## Crystals that contain oxygen: extinction coefficient at 193 nm and refractive index at 589 nm

The calculations used TPSS as implemented in VASP 6.6.1. They were carried out for 8 crystals that contain oxygen. The table gives the resulting extinction coefficient at 193 nm and refractive index at 589 nm. The crystal structures had been relaxed with r2SCAN before these calculations. The column of mean atomic mass was not calculated. It is derived from each formula.

| crystal | extinction coefficient at 193 nm | refractive index at 589 nm | mean atomic mass (u) |
|---|---|---|---|
| WO2 (Pbca) | 0.95 | 2.881 | 72 |
| Ta2ZnO6 (P4_2/mnm) | 1.36 | 2.508 | 58 |
| In2O3 (R-3c) | 0.96 | 2.352 | 56 |
| RuO2 (rutile) | 1.25 | 0.594 | 44 |
| VInO3 (R3c) | 1.42 | 2.502 | 43 |
| NbO2 (Pbca) | 1.23 | 2.360 | 42 |
| GeO2 (Pbca) | 0.47 | 2.092 | 35 |
| TiO2 (Pbca) | 1.15 | 2.948 | 27 |

No crystal in the table exceeds the extinction coefficient at 193 nm of VInO3, which is 1.42. None falls below that of GeO2, which is 0.47. The extinction coefficient at 193 nm and the mean atomic mass show no clear relation in this table.